### Table of films that contain tellurium with minimum direct gap and electron affinity

We calculate minimum direct gap and electron affinity for 16 films that contain tellurium with LDA, running SIESTA 5.4.2, and list the results below.

```
crystal           crystal structure                    film  minimum direct gap (eV)  electron affinity (eV)
BaSrTe2(110)                      –  9 Å, Ba at the surface                      2.0                     2.0
CaTe(110)                 rock salt                  20.0 Å                      1.3                     2.9
MgCdTe2(11-20)                 P3m1                   4.6 Å                      2.8                     3.2
CaPbTeSe(11-20)                   –  9 Å, Se at the surface                      1.7                     3.2
ZnTe(110)               zinc blende                  10.9 Å                      1.9                     3.4
Cd2TeSe(100)                 Pmn2_1                   4.5 Å                      2.1                     3.7
Bi3SbTe4S2(010)                  Cm                   4.2 Å                      1.1                     3.7
Zn2TeSe(11-20)                  R3m                   8.3 Å                      1.9                     3.8
SnPb2TeSe2(110)              I4/mmm                   9.2 Å                      0.3                     4.0
InCuTe2(110)                  I-42d                   8.7 Å                      0.9                     4.0
Zn2CdHg3Te6(010)                 Cm                  20.1 Å                      0.8                     4.3
PbTe(010)                         –  8 Å, Te at the surface                      0.5                     4.4
Pb2TeSe(010)                      –  8 Å, Se at the surface                      0.5                     4.6
Hg3TeSe2(110)                     –  7 Å, Se at the surface                      0.7                     4.9
Hg3TeS2(110)                      –   7 Å, S at the surface                      0.5                     5.2
SrZnTe2(110)                      –  9 Å, Zn at the surface                      0.2                     5.6
```

We see a general tendency for a larger electron affinity to go with a smaller minimum direct gap. Compare Cd2TeSe(100) with CaTe(110): the electron affinity of Cd2TeSe(100) is larger (3.7 eV against 2.9 eV), and still its minimum direct gap is larger, at 2.1 eV against 1.3 eV. The comparison of Hg3TeSe2(110) with SnPb2TeSe2(110) yields a further exception. Here Hg3TeSe2(110) shows the larger electron affinity, 4.9 eV against 4.0 eV for SnPb2TeSe2(110), and still its minimum direct gap is larger, namely 0.7 eV rather than 0.3 eV. For the minimum direct gap, MgCdTe2(11-20) leads the table with 2.8 eV, and SrZnTe2(110) comes last with 0.2 eV. We split the table: 3 crystals contain cadmium and average 1.9 eV for the minimum direct gap, the remaining ones 1.0 eV.